For 11 point defects in crystals that contain oxygen, the maximum atomic spin moment and density of states near the Fermi level were computed with GPAW using PBEsol. The values are collected in the table below.

```json
[
  {"crystal": "AlFe2O4", "crystal structure": "spinel", "defect": "Pb-doped, cell of 28 atoms", "max. spin moment of an atom (μB)": 3.7, "DOS within 0.4 eV of the Fermi level (states/eV per atom)": 0.535},
  {"crystal": "BaFe2PbO6", "crystal structure": "P4/mmm", "defect": "8.33% F", "max. spin moment of an atom (μB)": 2.9, "DOS within 0.4 eV of the Fermi level (states/eV per atom)": 0.291},
  {"crystal": "MgCu2O3", "crystal structure": "Pmmn", "defect": "12.5% Fe", "max. spin moment of an atom (μB)": 2.9, "DOS within 0.4 eV of the Fermi level (states/eV per atom)": 0.406},
  {"crystal": "FeAgO2", "crystal structure": "R-3m", "defect": "14.3% Mn", "max. spin moment of an atom (μB)": 2.4, "DOS within 0.4 eV of the Fermi level (states/eV per atom)": 0.594},
  {"crystal": "CoO", "crystal structure": "R-3m", "defect": "O vacancy, cell of 27 atoms", "max. spin moment of an atom (μB)": 2.3, "DOS within 0.4 eV of the Fermi level (states/eV per atom)": 0.917},
  {"crystal": "NbV2WO8", "crystal structure": "Cmm2", "defect": "W-on-V antisite (site 1 of 2), cell of 24 atoms", "max. spin moment of an atom (μB)": 1.5, "DOS within 0.4 eV of the Fermi level (states/eV per atom)": 0.408},
  {"crystal": "IrO2", "crystal structure": "Pa-3", "defect": "Fe-doped, cell of 24 atoms", "max. spin moment of an atom (μB)": 1.3, "DOS within 0.4 eV of the Fermi level (states/eV per atom)": 0.586},
  {"crystal": "Fe2O3", "crystal structure": "R-3c", "defect": "Zn-doped, cell of 40 atoms", "max. spin moment of an atom (μB)": 1.1, "DOS within 0.4 eV of the Fermi level (states/eV per atom)": 0.705},
  {"crystal": "HfVO4", "crystal structure": "Cmmm", "defect": "N interstitial, cell of 25 atoms", "max. spin moment of an atom (μB)": 1.0, "DOS within 0.4 eV of the Fermi level (states/eV per atom)": 0.316},
  {"crystal": "HfTi2WO8", "crystal structure": "Cmm2", "defect": "Hf-on-Ti antisite (site 1 of 2), cell of 24 atoms", "max. spin moment of an atom (μB)": 0.6, "DOS within 0.4 eV of the Fermi level (states/eV per atom)": 0.394},
  {"crystal": "Ba2TiRuO6", "crystal structure": "P4/mmm", "defect": "16.7% H", "max. spin moment of an atom (μB)": 0.3, "DOS within 0.4 eV of the Fermi level (states/eV per atom)": 0.294}
]
```

Of the crystals listed, Pb-doped AlFe2O4 has the largest maximum atomic spin moment, at 3.7 μB, and Ba2TiRuO6 with 16.7% H the smallest, at 0.3 μB. The density of states near the Fermi level gives little indication of the maximum atomic spin moment here. Of the crystals listed, 4 contain iron. Their mean maximum atomic spin moment is 2.5 μB, against 1.4 μB for the remainder.